Work function and density of states near the Fermi level of films that contain tellurium

The 6 films that contain tellurium in the table below were treated with PW91 in SIESTA, and their calculated work function and density of states near the Fermi level are listed. The crystal structures used in these calculations had previously been relaxed with PBEsol.

```
crystal          crystal structure   film  work function (eV)  DOS within 0.2 eV of the Fermi level (states/eV per atom)
GeSb2Te4(10-11)               R-3m  3.7 Å                4.84                                                       0.50
MnPdTe2(11-20)               P-3m1  6.2 Å                4.68                                                       0.52
PtTeSe(11-20)                 P3m1  9.8 Å                4.68                                                       0.28
Fe2TeSe(11-20)               P-6m2  5.8 Å                4.51                                                       1.01
Nb3Te4(0001)                P6_3/m  9.0 Å                4.26                                                       0.95
PtTe(10-11)                   R-3m  6.8 Å                4.24                                                       0.45
```

No clear relationship between the density of states near the Fermi level and the work function is apparent in this table.